This exercise uses calculated data for 10 crystals that contain yttrium. The table gives mean nearest-neighbour distance and elastic constant C11, obtained with PBEsol in VASP.

| crystal | mean nearest-neighbour distance (Å) | C11 (GPa) |
|---|---|---|
| YTaGe2O8 (I-4) | 1.842 | 388 |
| YZr3B8 (P6/mmm) | 2.061 | 540 |
| YF3 (ReO3 type) | 2.165 | 210 |
| Ba2YTaO6 (Fm-3m) | 2.215 | 304 |
| Y2Sc5InN8 (P4/mmm) | 2.277 | 368 |
| GdY2N3 (P-3m1) | 2.436 | 330 |
| YAgSe2 (P3m1) | 2.643 | 96 |
| Y4As2S3 (P-6m2) | 2.717 | 116 |
| CsYSe2 (R-3m) | 3.035 | 69 |
| LuYMgAl (F-43m) | 3.118 | 82 |

The highest elastic constant C11 in the table belongs to YZr3B8, at 540 GPa. The lowest belongs to CsYSe2, at 69 GPa. Compare any two crystals in the table. In most cases, the one with the larger mean nearest-neighbour distance has the lower elastic constant C11. An example against the trend is Y2Sc5InN8 compared with YF3. With 2.277 Å against 2.165 Å, Y2Sc5InN8 has the larger mean nearest-neighbour distance. Its elastic constant C11, however, is higher: 368 GPa against 210 GPa.

Calculations of this kind do not tell us whether all of these crystals can be made. Some of them exist only on paper.